Values of entropy at 298 K, lattice parameter c and lattice parameter b in crystals of space group P2_1/c

The table lists the entropy at 298 K, lattice parameter c and lattice parameter b of 12 crystals of space group P2_1/c. All values come from calculations with PET-OMAD-S in UPET.

| crystal | entropy at 298 K (J/(K·mol of atoms)) | c (Å) | b (Å) |
|---|---|---|---|
| RuP4 | 19.2 | 7.11 | 4.6483 |
| OsP4 | 20.0 | 7.10 | 4.6647 |
| TiO2 | 14.3 | 5.01 | 4.8548 |
| CdP4 | 29.8 | 7.58 | 5.0964 |
| HfO2 | 18.8 | 5.25 | 5.1626 |
| ZrO2 | 17.1 | 5.29 | 5.2090 |
| FeAsS | 21.1 | 5.68 | 5.5947 |
| RuAsS | 23.3 | 5.93 | 5.8729 |
| OsAsS | 24.5 | 5.97 | 5.8929 |
| PdPtAs4 | 30.7 | 5.99 | 5.9933 |
| HfS2 | 29.7 | 6.24 | 6.3217 |
| HfSe2 | 38.2 | 6.50 | 6.6593 |

The table places HfSe2 at the top in entropy at 298 K with 38.2 J/(K·mol of atoms) and TiO2 at the bottom with 14.3 J/(K·mol of atoms). In most pairs of crystals, the one with the higher entropy at 298 K also has the larger lattice parameter b. OsP4 runs against this trend. Its entropy at 298 K is higher than that of ZrO2 (20.0 J/(K·mol of atoms) against 17.1 J/(K·mol of atoms)), yet its lattice parameter b is smaller (4.6647 Å against 5.2090 Å). The entropy at 298 K climbs steadily along TiO2 14.3 J/(K·mol of atoms), ZrO2 17.1 J/(K·mol of atoms), HfO2 18.8 J/(K·mol of atoms), where a single element descends its group.